# Crystals of the NiAs type that contain tellurium: calculated lattice parameter c and volume per atom

The following table summarizes the lattice parameter c and volume per atom calculated for 7 crystals of the NiAs type that contain tellurium, where every calculation used SevenNet-l3i5 in SevenNet.

```
crystal,c (Å),volume per atom (Å³)
MgTe,6.9195,26.7
CoTe,5.3160,17.5
NiTe,5.2705,18.5
CdTe,7.1472,29.1
PtTe,5.6742,22.3
CrTe,6.2955,23.3
FeTe,5.0532,18.5
```

Of all entries, CdTe shows the largest volume per atom, 29.1 Å³, and CoTe the smallest, 17.5 Å³. Across the table, the lattice parameter c generally follows the volume per atom: where the volume per atom is larger, the lattice parameter c is usually larger too. For FeTe and CoTe the tendency does not hold. With 18.5 Å³, the volume per atom of FeTe is larger than the 17.5 Å³ of CoTe, yet its lattice parameter c, 5.0532 Å, is smaller than 5.3160 Å.